Computed minimum direct gap, electron affinity and ionisation energy of selected films with (010) faces that contain oxygen

We computed the minimum direct gap, electron affinity and ionisation energy of 8 films with (010) faces that contain oxygen with r2SCAN in the unnamed plane-wave code. The values are listed below.

```
crystal        crystal structure                     film  minimum direct gap (eV)  electron affinity (eV)  ionisation energy (eV)
KClO3(010)                P2_1/m                   14.0 Å                     5.66                    1.26                    6.93
SiO2(010)                 Pna2_1                   14.2 Å                     4.54                    3.76                    8.26
TaInO4(010)                 P2/c                   11.6 Å                     3.81                    3.57                    7.29
PbO2(010)                   Pbcn                   14.8 Å                     0.48                    7.20                    7.59
Mg3Zn2O5(010)               Immm                    8.6 Å                     3.11                    2.19                    5.29
Zr2SeO3(010)                   –  10 Å, Se at the surface                     2.31                    4.62                    6.80
In2O3(010)                  Pbcn                   11.0 Å                     0.75                    5.84                    6.59
MgZnO2(010)               Pmc2_1                   16.8 Å                     2.17                    3.01                    5.17
```

Looking down the table, one sees that the minimum direct gap mostly runs opposite to the electron affinity: crystals with a larger electron affinity usually have a smaller minimum direct gap. A comparison of SiO2(010) with Mg3Zn2O5(010) runs against this tendency: SiO2(010) has a larger electron affinity (3.76 eV against 2.19 eV), and yet its minimum direct gap, 4.54 eV, is larger than the 3.11 eV of Mg3Zn2O5(010). The electron affinity ranges from 1.26 eV for KClO3(010) to 7.20 eV for PbO2(010).